This table gives distance to the site's neighbours and change in volume per atom for 8 germanium-doped crystals. The values are not measured. They were calculated with r2SCAN+D3(BJ), using the unnamed code.

```
crystal     crystal structure                      defect  mean distance to neighbours (Å)  change in volume (%)
Ti8C5                    R-3m  Ge-doped, cell of 26 atoms                             2.33                   4.3
GaS                      R-3m  Ge-doped, cell of 28 atoms                             2.47                   1.1
Ga2AgAsSe2              I-4m2  Ge-doped, cell of 30 atoms                             2.51                   0.9
BaSi2                  P4_332  Ge-doped, cell of 48 atoms                             2.50                   0.2
GaMo2C               P6_3/mmc  Ge-doped, cell of 32 atoms                             2.87                   0.2
GaP                      R-3m  Ge-doped, cell of 52 atoms                             2.39                  -0.1
La3SbO3                  C2/m  Ge-doped, cell of 28 atoms                             3.78                  -0.4
Bi3Se4                   R-3m  Ge-doped, cell of 28 atoms                             2.94                  -1.0
```

The change in volume per atom and the distance to the site's neighbours tend to move in opposite directions: a larger change in volume per atom usually goes with a smaller distance to the site's neighbours. Compare Ge-doped Ga2AgAsSe2 and Ge-doped GaP. Ge-doped Ga2AgAsSe2 has the larger change in volume per atom, 0.9 % against -0.1 %. Its distance to the site's neighbours, however, is larger: 2.51 Å against 2.39 Å. Of all crystals in the table, Ge-doped La3SbO3 has the largest distance to the site's neighbours and Ge-doped Ti8C5 the smallest.